The table lists electron affinity and band gap for 10 films with (110) faces. All values were calculated with PBEsol in CP2K. These calculations start from structures relaxed with r2SCAN.

\begin{tabular}{lrrrr}
\hline
crystal & crystal structure & film & electron affinity (eV) & band gap (eV) \\
\hline
CsKF2(110) & P4/mmm & 5.7 Å & 0.7 & 4.483 \\
Li2SiO3(110) & Cmc2\_1 & 9.3 Å & 1.4 & 4.290 \\
Ca2AuN(110) & Cmcm & 3.4 Å & 2.1 & 0.573 \\
CuSi2N3(110) & Cmc2\_1 & 9.5 Å & 2.6 & 2.039 \\
TlPbI3(110) & Cmcm & 8.7 Å & 3.5 & 2.424 \\
Sr2HfSiO6(110) & Fm-3m & 10.9 Å & 3.9 & 1.419 \\
TiNiGe(110) & half-Heusler & 11.9 Å & 4.1 & 0.162 \\
CdPb4Te5(110) & I4/m & 21.2 Å & 4.1 & 0.448 \\
Zn2CdO3(110) & I4/mmm & 6.7 Å & 4.8 & 0.245 \\
TiSnS4(110) & Imma & 5.0 Å & 5.3 & 0.801 \\
\hline
\end{tabular}

The band gap ranges from 0.162 eV for TiNiGe(110) to 4.483 eV for CsKF2(110). Band gap and electron affinity tend to move in opposite directions. Where the band gap is larger, the electron affinity is usually smaller. Compare TiSnS4(110) with TiNiGe(110). TiSnS4(110) has the larger band gap: 0.801 eV against 0.162 eV. Its electron affinity is larger, though: 5.3 eV against 4.1 eV. The same happens with TlPbI3(110) and Ca2AuN(110). Here TlPbI3(110) has a larger band gap of 2.424 eV, while Ca2AuN(110) has 0.573 eV. Still, the electron affinity of TlPbI3(110) is larger: 3.5 eV, compared with 2.1 eV for Ca2AuN(110).